Calculated values: ionisation energy, electron affinity and band gap of films with (10-10) faces

The table below lists ionisation energy, electron affinity and band gap for 14 films with (10-10) faces, calculated with PBE in SIESTA. The structures had been relaxed with PBEsol beforehand.

| crystal | crystal structure | film | ionisation energy (eV) | electron affinity (eV) | band gap (eV) |
|---|---|---|---|---|---|
| ZrSiC2(10-10) | P6_3mc | 11.5 Å | 2.700 | 2.55 | 0.155 |
| Sc2GaN3(10-10) | P-3m1 | 8.1 Å | 3.981 | 3.18 | 0.798 |
| BaP2C(10-10) | R-3m | 4.5 Å | 4.061 | 2.73 | 1.333 |
| CuH(10-10) | wurtzite | 12.2 Å | 4.402 | 3.88 | 0.522 |
| SiGe(10-10) | wurtzite | 6.8 Å, H-capped | 4.555 | 3.41 | 1.148 |
| GaAs(10-10) | wurtzite | 10.4 Å | 4.842 | 3.71 | 1.127 |
| InN(10-10) | wurtzite | 12.3 Å | 4.981 | 4.66 | 0.321 |
| AlAs(10-10) | wurtzite | 17.4 Å | 5.198 | 3.60 | 1.598 |
| Sc2GaInO6(10-10) | P-3m1 | 11.7 Å | 5.232 | 3.18 | 2.055 |
| AlN(10-10) | – | 8 Å, Al at the surface | 5.540 | 2.88 | 2.657 |
| ScAl2Ga3N6(10-10) | P31m | 4.8 Å | 5.645 | 3.86 | 1.783 |
| MgTe(10-10) | wurtzite | 4.0 Å | 5.737 | 2.60 | 3.134 |
| Al2BN3(10-10) | – | 8 Å, B at the surface | 6.446 | 3.09 | 3.352 |
| ScGa2InO6(10-10) | P-3m1 | 5.7 Å | 6.603 | 4.44 | 2.164 |

Sorted by band gap, the electron affinity values are scattered without a clear pattern. Of all entries, InN(10-10) has the largest electron affinity, at 4.66 eV. ZrSiC2(10-10) has the smallest, at 2.55 eV.